### Computed change in volume per atom and distance to the site's neighbours for titanium-doped crystals

All values below are calculated results, not measurements: change in volume per atom and distance to the site's neighbours of 14 titanium-doped crystals, obtained with MACE-MPA-0 using MACE.

| crystal | crystal structure | defect | change in volume (%) | mean distance to neighbours (Å) |
|---|---|---|---|---|
| VZn3 | Cu3Au type | Ti-doped, cell of 32 atoms | 1.11 | 2.7355 |
| MnPt3 | Cu3Au type | Ti-doped, cell of 32 atoms | 0.25 | 2.7717 |
| KTaO3 | cubic perovskite | Ti-doped, cell of 40 atoms | 0.14 | 2.0355 |
| Al2GaInSb4 | P222 | Ti-doped, cell of 32 atoms | 1.20 | 3.0182 |
| Zr5C3N2 | R-3m | Ti-doped, cell of 30 atoms | -1.19 | 2.2703 |
| Mn3Ga | Fm-3m | Ti-doped, cell of 32 atoms | 0.90 | 2.5927 |
| Hf5Si3N | P6_3/mcm | Ti-doped, cell of 36 atoms | -0.66 | 2.6969 |
| ScFeBi2O6 | R3 | Ti-doped, cell of 30 atoms | -3.16 | 2.0345 |
| ZrN | rock salt | Ti-doped, cell of 32 atoms | -1.20 | 2.2358 |
| HfNbCN | R3m | Ti-doped, cell of 28 atoms | -1.08 | 2.2154 |
| InCuF4 | C2/m | Ti-doped, cell of 30 atoms | -1.09 | 1.9793 |
| Mn2Ni3Pd3 | P-4m2 | Ti-doped, cell of 32 atoms | 0.08 | 2.7019 |
| ZrSiO4 | I-4m2 | Ti-doped, −3.6% biaxial strain in the (001) plane, cell of 30 atoms | -1.51 | 1.8596 |
| ZrHf3O8 | Pmm2 | Ti-doped, cell of 24 atoms | -0.52 | 1.8913 |

Change in volume per atom ranges from -3.16 % for Ti-doped ScFeBi2O6 to 1.20 % for Ti-doped Al2GaInSb4. As a rule, distance to the site's neighbours and change in volume per atom go up together here: a larger distance to the site's neighbours mostly comes with a larger change in volume per atom. Ti-doped ZrN goes against this: its distance to the site's neighbours is larger than that of Ti-doped ZrHf3O8 (2.2358 Å against 1.8913 Å), yet its change in volume per atom is smaller (-1.20 % against -0.52 %). Ti-doped KTaO3 and Ti-doped ScFeBi2O6 have nearly the same distance to the site's neighbours (2.0355 Å and 2.0345 Å) but clearly different change in volume per atom (0.14 % and -3.16 %). 3 of the crystals contain manganese. Their mean change in volume per atom is 0.41 %, compared with -0.72 % for the rest.